Collected here are the Fermi velocity and density of states near the Fermi level of 7 crystals that contain ruthenium, as obtained from PBEsol calculations in Quantum ESPRESSO 7.5. Structural relaxation had already been done with PBE, and the calculations use those structures. As for the mean atomic mass, it follows from the formula rather than from the calculations.

```
crystal               mean Fermi velocity (×10⁵ m/s)  mean atomic mass (u)  DOS within 0.2 eV of the Fermi level (states/eV per atom)
Co3Ru (C2/m)                                     2.5                 69.47                                                      1.592
VRuSi (half-Heusler)                             2.2                 60.03                                                      1.528
Co2IrRu (P4/mmm)                                 3.9                102.79                                                      1.272
RhRu2 (Immm)                                     4.7                101.68                                                      1.114
TaAlAgRu (F-43m)                                 2.6                104.22                                                      0.950
PtRu2 (Immm)                                     4.8                132.41                                                      0.819
RuMoN2 (R-3m)                                    4.6                 56.26                                                      0.707
```

- In most cases, a crystal with a higher density of states near the Fermi level has a lower Fermi velocity.
- For Co3Ru and VRuSi the tendency does not hold. With 1.592 states/eV per atom, the density of states near the Fermi level of Co3Ru is higher than the 1.528 states/eV per atom of VRuSi, yet its Fermi velocity, 2.5 ×10⁵ m/s, is higher than 2.2 ×10⁵ m/s.
- Of all the entries, PtRu2 reaches the highest Fermi velocity and VRuSi the lowest Fermi velocity, at 4.8 ×10⁵ m/s and 2.2 ×10⁵ m/s respectively.